For 14 films that contain oxygen, the mean nearest-neighbour distance and electron affinity were calculated with PBEsol using the unnamed code, and the results are collected in the table below.

```
crystal	crystal structure	film	mean nearest-neighbour distance (Å)	electron affinity (eV)
CdSnO3(11-20)	R-3	8.2 Å	2.06	5.6
PaYO4(110)	I4_1/amd	7.5 Å	2.18	2.0
Ba4P2O(110)	Cmce	6.5 Å	2.72	1.7
ZrTiO4(100)	I-4m2	3.9 Å	1.89	3.6
Sc2O3(100)	C2/m	5.6 Å	2.02	2.6
Ti2GeSnO8(001)	Immm	9.8 Å	1.89	5.8
ScTaO4(110)	P2/c	11.0 Å	1.91	3.2
LuGaO3(001)	C2/m	6.0 Å	1.89	4.4
NbAlO4(010)	Pbcn	5.6 Å	1.80	3.5
YSc2Cu3O6(11-20)	–	10 Å, Y at the surface	1.87	1.4
Ga2O3(001)	C2/m	5.6 Å	1.83	5.4
MoO2(111)	–	8 Å, O at the surface	2.10	4.5
MgO(11-20)	P6_3/mmc	5.2 Å	1.98	2.3
MgZnO2(010)	C2/m	7.5 Å	2.03	4.0
```

The mean nearest-neighbour distance ranges from 1.80 Å for NbAlO4(010) to 2.72 Å for Ba4P2O(110). Within this table, the mean nearest-neighbour distance and the electron affinity show no clear relation to each other.